# Crystals that contain oxygen and their net spin moment per atom and band gap

Below are net spin moment per atom and band gap of 18 crystals that contain oxygen, calculated with HSE06 using VASP 6.6.1. The crystal structures were relaxed beforehand with PBEsol. Unlike the other columns, the mean atomic mass needs no calculation beyond the formula.

```
crystal        structure  mean atomic mass (u)  net moment per atom (μB)  band gap (eV)
LaEuTi2O6         P4/mmm                 48.26                     0.725           0.00
LiFeNO4             Pnma                 20.11                     0.571           3.74
Ba2MnCu2Se2O2     I4/mmm                 71.85                     0.553           0.00
CaLa2MnO6            R-3                 46.88                     0.300           4.26
Ba2CoWO6           Fm-3m                 61.34                     0.300           0.00
NiAs2O6            P-31m                 33.84                     0.222           4.14
WMoO5               C2/m                 51.40                     0.206           0.00
Ba2TiRuO6         P4/mmm                 51.96                     0.200           0.00
Sr2NiMoO6          Fm-3m                 42.59                     0.200           2.87
Sr3VMnO8             R3m                 38.21                     0.154           3.44
VPb2SbO6            Pmm2                 68.31                     0.128           0.00
Ba2TaRuO6         P4/mmm                 65.27                     0.109           0.00
VSn2SbO6            Pmm2                 50.61                     0.098           0.00
Cu2SeO             P-6m2                 55.52                     0.084           0.00
LiCr4BiO8          I-4m2                 39.42                     0.000           3.19
Sr2NbRuO6         P4/mcc                 46.52                     0.000           0.00
NbFeO4             I-4m2                 35.46                     0.000           2.66
LiCr4AsO8          I-4m2                 29.85                     0.000           2.56
```

No clear trend links mean atomic mass to net spin moment per atom in this set.